# Results for point defects in crystals that contain aluminium: maximum shift of a host atom and defect formation energy

For 12 point defects in crystals that contain aluminium, the maximum shift of a host atom and defect formation energy were computed with MACE 0.3.16 using MACE-MPA-0. The values are collected in the table below.

```
crystal    crystal structure                                                       defect  max. shift of a host atom (Å)  defect formation energy (eV)
Al2InSb3                P3m1  In-on-Sb antisite (next to 1 Al and 3 In), cell of 24 atoms                          0.088                           1.1
AlGaO3                   R-3                                 Al vacancy, cell of 39 atoms                          0.220                          12.0
HfAl2               P6_3/mmc            Hf-on-Al antisite (site 1 of 2), cell of 36 atoms                          0.076                           2.2
Al2GaBAs4                 Pm                   As vacancy (site 2 of 4), cell of 31 atoms                          0.652                           2.7
TiAlIr2               P4/mmm                             O interstitial, cell of 33 atoms                          0.360                          -0.1
Al2GaAs2P               P3m1                            Cu interstitial, cell of 25 atoms                          0.118                           1.2
BaAl9FeNi              P-6m2                            Ni interstitial, cell of 25 atoms                          0.618                           0.5
Al2GaInO6                 R3                             O interstitial, cell of 41 atoms                          0.700                           2.5
Al3SbAs2                P3m1                  Al vacancy (next to 4 As), cell of 23 atoms                          0.180                           3.1
Al2CuIr                 Cmme                  Al vacancy (12-fold site), cell of 31 atoms                          0.250                           2.0
Al4CuIr                 I422                          Cu-on-Ir antisite, cell of 24 atoms                          0.081                           1.9
Al                       hcp                             H interstitial, cell of 37 atoms                          0.059                           0.6
```

Within this set, the Al vacancy in AlGaO3 shows the highest defect formation energy and the O interstitial in TiAlIr2 the lowest. The defect formation energy gives little indication of the maximum shift of a host atom here. Taken together, the 4 crystals that contain gallium reach a mean defect formation energy of 4.6 eV. For the remaining crystals the mean is 1.4 eV. Defect energies in this section are for neutral defects, with atoms exchanged with the pure elements.